## Crystals of space group P3m1 that contain nitrogen: band gap, effective hole mass and effective electron mass

14 crystals of space group P3m1 that contain nitrogen listed. Their band gap, effective hole mass and effective electron mass were calculated with PBE, run in ABINIT 10.8.3. Mean atomic mass here is a formula value, not an output of the runs.

| crystal | mean atomic mass (u) | band gap (eV) | hole mass (mₑ) | electron mass (mₑ) |
|---|---|---|---|---|
| ScGaIn2N4 | 50.04 | 0.816 | 0.65 | 0.1 |
| AlGaInN3 | 42.26 | 0.801 | 0.54 | 0.1 |
| InBN2 | 38.41 | 0.800 | 0.36 | 0.2 |
| ScAlInN3 | 38.13 | 1.690 | 0.69 | 0.5 |
| YScAlN3 | 33.81 | 0.369 | 0.42 | 0.3 |
| ScAlGa2N4 | 33.43 | 2.378 | 0.58 | 0.2 |
| Al3InN4 | 31.47 | 1.397 | 0.72 | 0.3 |
| Al2GaN3 | 27.62 | 2.815 | 0.72 | 0.3 |
| Sc5Al3N8 | 26.11 | 2.950 | 6.77 | 0.4 |
| GaAl3N4 | 25.84 | 3.211 | 0.72 | 0.3 |
| Al5GaN6 | 24.06 | 3.331 | 0.77 | 0.3 |
| ScAl3N4 | 22.74 | 3.031 | 1.37 | 1.0 |
| Al3BN4 | 18.47 | 4.210 | 0.77 | 0.4 |
| B2PN | 16.65 | 0.462 | 0.33 | 0.4 |

The band gap of Al3BN4 is the largest here, 4.210 eV. That of YScAlN3 is the smallest, 0.369 eV. Crystals with a larger band gap mostly have a larger effective hole mass too. Not without exceptions. Not all pairs follow. For Al5GaN6, band gap is 3.331 eV and effective hole mass is 0.77 mₑ. For Sc5Al3N8, band gap is 2.950 eV and effective hole mass is 6.77 mₑ. So the larger band gap comes with the smaller effective hole mass here. 11 crystals contain aluminium. Their mean band gap is 2.380 eV. The others average 0.693 eV.